**Point defects in crystals that contain nitrogen and their calculated distance to the site's neighbours and change in volume per atom**

We calculated the distance to the site's neighbours and change in volume per atom of 16 point defects in crystals that contain nitrogen with MACE-MPA-0+D3(BJ), using MACE, and the results are collected in the following table.

```
crystal	crystal structure	defect	mean distance to neighbours (Å)	change in volume (%)
Ge3N4	Fd-3m	O-doped, cell of 28 atoms	2.0636	1.50
GaIn3N4	P3m1	Si-doped, cell of 32 atoms	2.4280	3.19
AlBN2	P3m1	Si-doped, cell of 36 atoms	1.7129	2.26
AlGaPN	P3m1	S-doped, cell of 36 atoms	2.3356	0.39
Al3AsPN	P3m1	Si-doped, cell of 24 atoms	2.3812	0.30
GaAlN2	P3m1	16.7% Cd	2.2033	3.79
AlGaInN3	P3m1	16.7% C	2.2254	1.48
YSc2N3	Cmcm	4.17% C	2.3481	0.60
Sc3AlN4	R-3m	Sn-doped, cell of 32 atoms	2.1900	2.14
Sr2BrN	R-3m	C-doped, cell of 28 atoms	2.6692	1.25
Hf3Si3N8	R3	Ge-doped, cell of 28 atoms	2.1409	4.02
Al3GaIn2N6	P3m1	Se-doped, cell of 36 atoms	2.4675	4.16
Si2Ge3SnN8	Pm	Al-doped, cell of 42 atoms	1.8973	0.86
YAlGaN3	Cm	16.7% Zr	2.1421	-1.02
Al3B5N8	Cm	S-doped, cell of 32 atoms	1.9243	7.70
ZrCdN2	R-3m	C-doped, cell of 28 atoms	2.3319	0.25
```

Among the crystals considered, S-doped Al3B5N8 has the largest change in volume per atom (7.70 %) and YAlGaN3 with 16.7% Zr the smallest (-1.02 %). We find no systematic dependence of the distance to the site's neighbours on the change in volume per atom among these crystals.